Calculated bulk modulus and volume per atom of crystals that contain zirconium

For 13 crystals that contain zirconium, the table gives the bulk modulus and volume per atom, as calculated with r2SCAN in the unnamed code.

```
crystal         structure  bulk modulus (GPa)  volume per atom (Å³)
ZrW3N4              Pm-3m              343.94                  10.6
ZrTiGe2O8            Immm              232.12                  10.5
ZrCo2         cubic Laves              202.67                  13.3
ZrVC2               P-6m2              201.35                  13.0
Ca2ZrTiO6          P4/mmm              179.89                  12.7
Ba3ZrHf2O9          P-3m1              168.44                  14.7
ZrSiC2               P3m1              166.88                  13.3
MgZr2N3Cl          P4/mmm              165.68                  13.8
ZrTi3Ni4Ge4         P-43m              156.01                  15.3
ZrC           zinc blende              152.30                  16.5
ZrNiGe       half-Heusler              149.38                  16.7
BaZr2SnO6            Pmm2              132.49                  14.8
Zr2Ti2CuAg           P4mm              115.22                  18.2
```

Crystals with a larger volume per atom mostly have a lower bulk modulus. This does not hold for ZrCo2 and Ca2ZrTiO6. The volume per atom of ZrCo2, 13.3 Å³, exceeds the 12.7 Å³ of Ca2ZrTiO6, but the bulk modulus of ZrCo2 is higher: 202.67 GPa against 179.89 GPa. ZrC and BaZr2SnO6 also depart from the tendency: the volume per atom of ZrC, 16.5 Å³, is larger than that of BaZr2SnO6, 14.8 Å³, but the bulk modulus of ZrC, 152.30 GPa, is higher than that of BaZr2SnO6, 132.49 GPa. ZrW3N4 and ZrTiGe2O8 have nearly the same volume per atom (10.6 Å³ and 10.5 Å³) but clearly different bulk moduli: 343.94 GPa and 232.12 GPa. The bulk modulus is highest for ZrW3N4 (343.94 GPa) and lowest for Zr2Ti2CuAg (115.22 GPa).

These calculations do not show whether all of these crystals can be made. Some of them exist only on paper.